Consider the following 15 crystals that contain carbon. Their density and mean nearest-neighbour distance were calculated using CP2K at the PBE level, and the results are given in the table. Unlike the other columns, the mean atomic mass needs no calculation beyond the formula itself. It is usual for PBE to give slightly larger volumes than those measured, so the densities it gives are slightly low.

| crystal | structure | mean atomic mass (u) | density (g/cm³) | mean nearest-neighbour distance (Å) |
|---|---|---|---|---|
| ZrTa3C4 | R-3m | 85.3 | 12.25 | 2.2452 |
| ZrHf4C5 | I4/mmm | 86.5 | 11.53 | 2.3057 |
| TaVCN | P3m1 | 64.5 | 10.60 | 2.1459 |
| HfNb2C3 | Immm | 66.7 | 9.47 | 2.2647 |
| Hf3Nb3Al2C4 | P3m1 | 76.3 | 8.86 | 2.3325 |
| TaBC2 | P6_3mc | 53.9 | 8.51 | 1.7809 |
| Ta3Al4C6 | R-3m | 55.6 | 8.25 | 2.0630 |
| HfNbAlC | P-3m1 | 77.6 | 8.20 | 2.3947 |
| Nb3CN2 | Amm2 | 53.1 | 7.41 | 2.1056 |
| NbVCN | P3m1 | 42.5 | 6.95 | 2.1463 |
| Ge5C | P3m1 | 62.5 | 5.17 | 2.2545 |
| NbBC2 | P6_3mc | 31.9 | 5.10 | 1.7721 |
| Cs3KPt2C4 | P3m1 | 87.6 | 4.97 | 2.2374 |
| Si4Ge5Sn2C | P3m1 | 60.4 | 4.44 | 2.3960 |
| Si3Ge2C5 | R3m | 29.0 | 4.30 | 1.9156 |

As a general tendency, where the mean atomic mass is higher, the mean nearest-neighbour distance is larger too. Compare Cs3KPt2C4 with Si4Ge5Sn2C. The mean atomic mass of Cs3KPt2C4 is higher (87.6 u against 60.4 u), while its mean nearest-neighbour distance is smaller (2.2374 Å against 2.3960 Å). At one end of the range of mean nearest-neighbour distances stands Si4Ge5Sn2C, with 2.3960 Å. At the other end is NbBC2, with 1.7721 Å.